The following table gives change in volume per atom and distance to the site's neighbours for 8 silver-doped crystals that contain nitrogen. The values were obtained from r2SCAN calculations performed with the unnamed plane-wave code.

```
crystal    crystal structure                      defect  change in volume (%)  mean distance to neighbours (Å)
Cu3N               ReO3 type  Ag-doped, cell of 32 atoms                 1.806                            2.064
HfN                rock salt  Ag-doped, cell of 54 atoms                 0.601                            2.399
Si3N4                 P6_3/m  Ag-doped, cell of 42 atoms                 2.839                            2.032
CuBC4N4                P-43m  Ag-doped, cell of 40 atoms                 4.653                            2.216
NbN                  WC type  Ag-doped, cell of 54 atoms                 0.371                            2.392
MgCN2                   R-3m  Ag-doped, cell of 64 atoms                 1.149                            2.362
GaN              zinc blende  Ag-doped, cell of 32 atoms                 1.978                            2.178
Mg2InSbN4             Pmn2_1  Ag-doped, cell of 64 atoms                 0.732                            2.255
```

The table shows change in volume per atom and distance to the site's neighbours moving in opposite directions: where the change in volume per atom is larger, the distance to the site's neighbours is mostly smaller. Ag-doped CuBC4N4 and Ag-doped Cu3N run against this tendency. The change in volume per atom of Ag-doped CuBC4N4 is larger (4.653 % against 1.806 %), yet its distance to the site's neighbours is larger (2.216 Å against 2.064 Å). Among the crystals listed, Ag-doped CuBC4N4 has the largest change in volume per atom (4.653 %) and Ag-doped NbN the smallest (0.371 %).